Here you find 7 crystals of three elements with their elastic constant C12 and elastic constant C44, all calculated with MACE-MPA-0+D3(BJ) using MACE 0.3.16.

| crystal | structure | C12 (GPa) | C44 (GPa) |
|---|---|---|---|
| Na3PS4 | I-43m | 18 | 5.3 |
| KSbS2 | R-3m | 28 | 27.6 |
| CdPb3O4 | P4mm | 63 | 10.0 |
| ZrSiO4 | F-43m | 93 | 19.2 |
| NbAlC2 | P6_3mc | 113 | 40.8 |
| LuGaO3 | R3c | 160 | 67.5 |
| AlInO3 | R3m | 201 | 60.4 |

- The highest elastic constant C44 in the table belongs to LuGaO3 (67.5 GPa), the lowest to Na3PS4 (5.3 GPa).
- I see a tendency for elastic constant C12 and elastic constant C44 to go up together, with some exceptions.
- Compare CdPb3O4 with KSbS2: with elastic constant C12 values of 63 GPa and 28 GPa, the elastic constant C12 of CdPb3O4 is higher. Its elastic constant C44, however, is lower, at 10.0 GPa against 27.6 GPa.